For 13 crystals of space group I4/mmm, the table gives the c-axis product of resistivity and mean free path, electron mean free path at 300 K and volume per atom as calculated with r2SCAN in the unnamed plane-wave code.

```
crystal   c-axis product of resistivity and mean free path (×10⁻¹⁶ Ω m²)  electron mean free path at 300 K (nm)  volume per atom (Å³)
MgZr3                                                               27.6                                    4.5                22.512
Hf3C2N                                                              14.4                                   11.8                12.196
SrPd2Ge2                                                            12.4                                    4.1                19.922
InAu3                                                               10.9                                    8.3                18.369
AgPd3                                                               10.5                                   12.7                15.461
CuAg2                                                                8.5                                   34.4                15.364
Cu3Pd                                                                7.8                                   41.5                12.390
NbRe2                                                                7.5                                    4.7                15.773
Al3Ag                                                                7.4                                   11.9                16.528
Cu3Au                                                                7.4                                   32.3                13.040
Cu3Ag                                                                7.2                                   35.4                12.941
HfNi2Si2                                                             7.1                                    8.8                13.343
AuPt3                                                                7.0                                    7.0                15.799
```

- We find the longest electron mean free path at 300 K for Cu3Pd, at 41.5 nm, and the shortest electron mean free path at 300 K for SrPd2Ge2, at 4.1 nm.
- Where the volume per atom is larger, the electron mean free path at 300 K tends to be shorter.
- CuAg2 and Hf3C2N break the tendency. The volume per atom is larger for CuAg2 (15.364 Å³, against 12.196 Å³), while the electron mean free path at 300 K is longer for CuAg2 (34.4 nm, against 11.8 nm).
- On average, the electron mean free path at 300 K is 35.9 nm for the 4 crystals that contain copper and 8.2 nm for the others.